## Computed band gaps in crystals of space group Immm

We calculated the band gaps of 9 crystals of space group Immm with HSEsol in the unnamed code and give the results in the table. These values rest on structures relaxed earlier with r2SCAN. Unlike the other columns, the mean atomic mass comes from the formula, not from the calculations.

```
crystal,mean atomic mass (u),band gap (eV)
LiC,9.5,4.7
NaC,17.5,4.7
Li2NiO2,20.9,3.7
Li2CuO2,21.9,2.8
Sc4AlN5,27.7,1.2
Li2PdO2,30.5,3.1
Ca2CuO3,31.9,0.0
Sc3In2N5,43.5,2.0
Pb3Se2S,135.3,0.7
```

- Sorting by band gap roughly sorts by mean atomic mass as well, but in the opposite direction.
- Compare Li2PdO2 and Li2CuO2: the band gap is 3.1 eV for Li2PdO2 and 2.8 eV for Li2CuO2, while the mean atomic mass is 30.5 u and 21.9 u. So here the larger band gap goes with the higher mean atomic mass.
- The 4 crystals that contain lithium have a mean band gap of 3.6 eV, the others one of 1.7 eV.